## Calculated values of change in volume per atom, distance to the site's neighbours, maximum gap near the Fermi level and substitution energy for copper-doped crystals

For 12 copper-doped crystals, the following table gives the change in volume per atom, distance to the site's neighbours, maximum gap near the Fermi level and substitution energy. These values come from calculations with r2SCAN+rVV10, carried out in the unnamed code.

| crystal | crystal structure | defect | change in volume (%) | mean distance to neighbours (Å) | max. gap near the Fermi level (eV) | substitution energy (eV) |
|---|---|---|---|---|---|---|
| AlAgO2 | P6_3/mmc | Cu-doped, cell of 32 atoms | −1.263 | 1.9442 | 1.64 | −0.199 |
| ZnSnAs2 | I-42d | Cu-doped, cell of 32 atoms | −0.846 | 2.3642 | 0.25 | 0.952 |
| SrTiO3 | I4/mcm | Cu-doped, cell of 40 atoms | −0.683 | 1.9367 | 1.50 | 10.106 |
| MgGeAs2 | I-42d | Cu-doped, cell of 40 atoms | −0.520 | 2.3476 | 1.08 | 2.251 |
| HfSiO4 | I4_1/amd | Cu-doped, cell of 48 atoms | −0.500 | 2.2217 | 4.72 | 13.799 |
| Mg3Zn2CdO6 | P31m | Cu-doped, cell of 36 atoms | −0.110 | 1.9648 | 0.66 | 2.755 |
| PtS | P4_2/m | Cu-doped, cell of 32 atoms | −0.040 | 2.3378 | 0.24 | 0.744 |
| Hf3N4 | I-43d | Cu-doped, cell of 28 atoms | 0.000 | 2.3516 | 1.04 | 7.975 |
| SiC | P3m1 | Cu-doped, cell of 70 atoms | 0.416 | 2.0014 | 1.18 | 5.300 |
| Ge3N4 | P6_3/m | Cu-doped, cell of 42 atoms | 0.586 | 1.8798 | 1.82 | 4.939 |
| MoSe2 | P6_3/mmc | Cu-doped, cell of 24 atoms | 0.769 | 2.5258 | 0.36 | 4.569 |
| MgTiNi2Sb2 | I-42d | Cu-doped, cell of 24 atoms | 0.861 | 2.6170 | 0.37 | 1.371 |

Cu-doped MgTiNi2Sb2 stands out with a distance to the site's neighbours of 2.6170 Å, the largest in the table, while the distance to the site's neighbours of Cu-doped Ge3N4, at 1.8798 Å, is the smallest. As a tendency, the crystals whose maximum gap near the Fermi level is larger show a smaller distance to the site's neighbours, even if a few do not fit. Compare Cu-doped HfSiO4 with Cu-doped SrTiO3: Cu-doped HfSiO4 has the larger maximum gap near the Fermi level, 4.72 eV against 1.50 eV, while its distance to the site's neighbours of 2.2217 Å is larger than the 1.9367 Å of Cu-doped SrTiO3. A mean distance to the site's neighbours of 2.0168 Å is found for the 4 crystals that contain oxygen, against 2.3032 Å for all the rest.